For 13 crystals of space group P3m1, the table gives the transverse speed of sound, density, formation energy and maximum zone-centre phonon frequency without LO shift as calculated in UPET at the PET-OMat-S level.

| crystal | transverse speed of sound (km/s) | density (g/cm³) | formation energy (eV/atom) | max. phonon at Γ, no LO shift (cm⁻¹) |
|---|---|---|---|---|
| Ta3NbN2 | 2.438 | 13.5 | -0.829 | 559.1 |
| TaNbVC3 | 4.410 | 9.4 | -0.521 | 633.1 |
| TaNbMoP3 | 3.881 | 8.3 | -0.845 | 411.7 |
| Hg3TeSe2 | 1.347 | 7.5 | -0.172 | 157.5 |
| Al2Cu3Ag | 1.651 | 6.9 | -0.032 | 303.0 |
| ZnCd2Hg3Te6 | 1.503 | 6.5 | -0.301 | 168.1 |
| Zn2HgTe3 | 1.702 | 6.2 | -0.351 | 174.3 |
| Co2BrN | 2.129 | 6.2 | 0.157 | 568.1 |
| Al4GaIn7N12 | 3.491 | 5.8 | -0.404 | 714.9 |
| Si2Ge3Sn3 | 2.400 | 4.8 | 0.137 | 357.7 |
| Zn4TeSeS2 | 2.352 | 4.7 | -0.654 | 309.2 |
| MgCdSnS3 | 2.536 | 4.6 | -0.749 | 277.2 |
| Al2InBAs4 | 2.755 | 4.4 | -0.088 | 578.0 |

Crystals with a higher transverse speed of sound mostly have a higher maximum zone-centre phonon frequency without LO shift as well. MgCdSnS3 and Co2BrN go against this tendency. MgCdSnS3 has the higher transverse speed of sound (2.536 km/s against 2.129 km/s), yet its maximum zone-centre phonon frequency without LO shift is lower: 277.2 cm⁻¹ against 568.1 cm⁻¹. The 3 crystals that contain niobium have a mean transverse speed of sound of 3.576 km/s, the others a mean of 2.187 km/s.